The table holds 14 point defects in crystals that contain gold with their distance to the site's neighbours and change in volume per atom, all calculated with PET-OMAD-S using UPET.

```
crystal       crystal structure                                            defect  mean distance to neighbours (Å)  change in volume (%)
LiAuSn                 P6_3/mmc                                            25% Cd                            3.076                   3.8
Ga2InAu2               P6_3/mmc                                            25% Cd                            2.823                   3.3
La2Al6AgAu                 P4mm                        Pb-doped, cell of 30 atoms                            2.829                   2.0
Zn6Ni5Au                   Pmmm                        Pd-doped, cell of 24 atoms                            2.609                   1.7
KAu4Sn2                  I4/mcm                        Rb-doped, cell of 28 atoms                            3.483                   0.7
CuAu                     P4/mmm                        Cd-doped, cell of 32 atoms                            2.747                   0.5
Au5Sn                       R32                                           2.5% Ga                            2.926                   0.2
NbAu2                    P6/mmm                        Ti-doped, cell of 27 atoms                            2.957                  -0.2
AuSb2                      Pa-3                                          12.5% Zn                            2.753                  -0.4
Nb3Au                     Pm-3n                        Cu-doped, cell of 32 atoms                            2.842                  -0.8
InAu3                      Pmmn                                          12.5% Ga                            2.889                  -0.8
InAu2Bi                   P-6m2                                            25% Ag                            2.879                  -1.4
LaAu                       Cmcm  12.5% Y, −0.5% biaxial strain in the (001) plane                            3.065                  -1.7
NaLiAu2I2Br4                 P1                                          16.7% Se                            2.623                  -2.1
```

I find no clear relation between the change in volume per atom and the distance to the site's neighbours in this table. Taking only the 3 crystals that contain tin, I get a mean distance to the site's neighbours of 3.162 Å. The others give 2.820 Å.